The table lists the calculated maximum atomic spin moment and density of states near the Fermi level of 12 films that contain nitrogen, obtained with PBE in VASP.

| crystal | crystal structure | film | max. spin moment of an atom (μB) | DOS within 0.2 eV of the Fermi level (states/eV per atom) |
|---|---|---|---|---|
| Fe2N(001) | Pbcn | 7.1 Å | 2.31 | 1.03 |
| TaFeN2(11-20) | P-6m2 | 4.4 Å | 3.15 | 0.61 |
| Zr2VN3(10-10) | – | 8 Å, V at the surface | 0.81 | 0.60 |
| VBiN2F2(010) | Cmmm | 15.1 Å | 0.98 | 0.57 |
| TiNbN2(11-20) | P-6m2 | 7.3 Å | 0.23 | 0.50 |
| Ti2TaN3(110) | – | 9 Å, Ta at the surface | 0.13 | 0.48 |
| GdTiN2(001) | – | 10 Å, Ti at the surface | 6.79 | 0.41 |
| Hf2CrN3(10-10) | P-3m1 | 5.5 Å | 0.98 | 0.39 |
| Cr2W3N5(11-20) | – | 7 Å, Cr at the surface | 2.40 | 0.39 |
| Ta2VN3(11-20) | – | 9 Å, V at the surface | 1.26 | 0.31 |
| Ta5V2N7(11-20) | – | 10 Å, V at the surface | 1.25 | 0.27 |
| ZrHfCrN3(110) | I4mm | 9.0 Å | 3.22 | 0.24 |

The maximum atomic spin moment of these crystals shows no clear dependence on their density of states near the Fermi level. GdTiN2(001) has the largest maximum atomic spin moment in the table, at 6.79 μB, and Ti2TaN3(110) the smallest, at 0.13 μB.